For 13 sheets that contain oxygen, the energy above the bulk and layer spacing were calculated with PET-OMat-S+D3(BJ), using UPET, and are collected in the table that follows.

| crystal | form | energy above the bulk (J/m²) | layer spacing (Å) |
|---|---|---|---|
| MgMn2O8 | 3 layers | 0.21 | 5.7407 |
| AlOF | 2 layers | 0.38 | 5.8830 |
| Tl2O | 3 layers | 0.40 | 6.3468 |
| SnO | 2 layers | 0.41 | 5.6719 |
| ZnSn3O4 | 2 layers | 0.42 | 4.6349 |
| V2O5 | 2 layers | 0.45 | 4.4272 |
| NiO2 | 2 layers | 0.46 | 4.4736 |
| TaVO5 | 2 layers | 0.48 | 6.9503 |
| PtO2 | 4 layers | 0.50 | 4.2240 |
| Na2SnH6O6 | 2 layers | 0.59 | 4.5709 |
| CaH2O2 | 2 layers | 0.60 | 4.7353 |
| NaBH4O4 | 2 layers | 0.66 | 5.2038 |
| Bi2S2O | 2 layers | 0.68 | 13.8265 |

In this table, the energy above the bulk and the layer spacing show no clear relation to each other. Grouping the table, we obtain a mean energy above the bulk of 0.62 J/m² for the 3 crystals that contain hydrogen and of 0.44 J/m² for all others. The highest energy above the bulk in the table belongs to Bi2S2O (0.68 J/m²), the lowest to MgMn2O8 (0.21 J/m²).